The table lists the change in volume per atom, maximum gap near the Fermi level and maximum atomic spin moment of 8 point defects in crystals that contain zirconium. All values were calculated with PBE in VASP.

```
crystal    crystal structure                                            defect  change in volume (%)  max. gap near the Fermi level (eV)  max. spin moment of an atom (μB)
Zr3HfO8                 Pmm2                        Ta-doped, cell of 24 atoms                  −0.3                                 3.8                              0.61
BaZrO3                  Cmmm  16.7% N, +0.8% biaxial strain in the (110) plane                   0.5                                 1.8                              0.50
ZrO2                  P2_1/c                                           6.25% N                   0.6                                 2.8                              0.43
ZrHf2TiO8              P-42m                         N-doped, cell of 24 atoms                   0.7                                 2.8                              0.34
BaSrZr2O6              I-42m                                           8.33% N                   0.9                                 2.4                              0.49
ZrHfTi2O8                 Pm                         N-doped, cell of 24 atoms                   0.9                                 1.9                              0.52
ZrMnO3                   R3c                        In-doped, cell of 40 atoms                   1.8                                 0.8                              4.36
Zr2HfTiO8              P-42m                                           12.5% N                   2.3                                 1.4                              0.51
```

The change in volume per atom was largest for Zr2HfTiO8 with 12.5% N and smallest for Ta-doped Zr3HfO8, with values of 2.3 % and −0.3 %. Where the maximum gap near the Fermi level was larger, the change in volume per atom was mostly smaller. An example that did not follow was N-doped ZrHf2TiO8 against BaZrO3 with 16.7% N. The maximum gap near the Fermi level was 2.8 eV for N-doped ZrHf2TiO8 and 1.8 eV for BaZrO3 with 16.7% N, yet the change in volume per atom of N-doped ZrHf2TiO8 (0.7 %) was larger than that of BaZrO3 with 16.7% N (0.5 %).